### Crystals of four elements: mean nearest-neighbour distance, elastic constant C33 and Young's modulus

Below you will find 8 crystals of four elements, together with their mean nearest-neighbour distance, elastic constant C33 and Young's modulus. These numbers were calculated using SevenNet and SevenNet-0.

```
crystal      structure  mean nearest-neighbour distance (Å)  C33 (GPa)  Young's modulus (GPa)
NaNiCuS2          P3m1                                 2.40         56                   43.4
AlGa3In2As6       P3m1                                 2.52         92                   54.5
GeSnPb6C6          R3m                                 2.33        131                   43.2
Al4SbPN2          P3m1                                 2.15        131                   60.2
LiMg2Co3O8         R3m                                 1.92        159                   97.5
AlB2AsP2         I-4m2                                 2.08        161                  111.6
Li2IrOsO6          R-3                                 1.95        182                  137.3
Al4NiAgRu2        R-3m                                 2.51        183                  101.5
```

Of the crystals in the table, Li2IrOsO6 has the highest Young's modulus, at 137.3 GPa, and GeSnPb6C6 has the lowest, at 43.2 GPa. In most cases, a crystal whose Young's modulus is higher also has a higher elastic constant C33.

Compare AlGa3In2As6 with GeSnPb6C6. Although AlGa3In2As6 has the higher Young's modulus of the two (54.5 GPa and 43.2 GPa), its elastic constant C33 of 92 GPa is lower than the 131 GPa of GeSnPb6C6. Although NaNiCuS2 and GeSnPb6C6 are almost level in Young's modulus (43.4 GPa against 43.2 GPa), the elastic constant C33 of NaNiCuS2 is 56 GPa and that of GeSnPb6C6 is 131 GPa.